**The refractive index and estimated Vickers hardness of crystals that contain aluminium from calculation**

The table below collects the refractive index and estimated Vickers hardness of 8 crystals that contain aluminium, all of which were calculated at the r2SCAN level with the unnamed plane-wave code.

| crystal | long-wavelength refractive index | estimated Vickers hardness (GPa) |
|---|---|---|
| InAlN2 (P3m1) | 2.37 | 12 |
| Al5Sb4As (I-4) | 3.15 | 5 |
| Al3GaIn2N6 (P31m) | 2.29 | 14 |
| Al3AsP2 (P3m1) | 2.76 | 7 |
| Al5AsN4 (I-4) | 2.36 | 15 |
| Al3InN4 (P-43m) | 2.21 | 16 |
| Al2Ga4As3P3 (P1) | 3.06 | 8 |
| Al3As2P (Imm2) | 2.81 | 7 |

The refractive index spans the range from 2.21 for Al3InN4 to 3.15 for Al5Sb4As. On the whole, the refractive index and the estimated Vickers hardness move in opposite directions: where the refractive index is higher, the estimated Vickers hardness is usually lower. One pair that goes against it is Al2Ga4As3P3 and Al3AsP2. Although Al2Ga4As3P3 has the higher refractive index, 3.06 compared with 2.76, its estimated Vickers hardness of 8 GPa is higher than the 7 GPa of Al3AsP2. Those 4 crystals in the table that contain nitrogen show a mean refractive index of 2.31, the rest one of 2.94.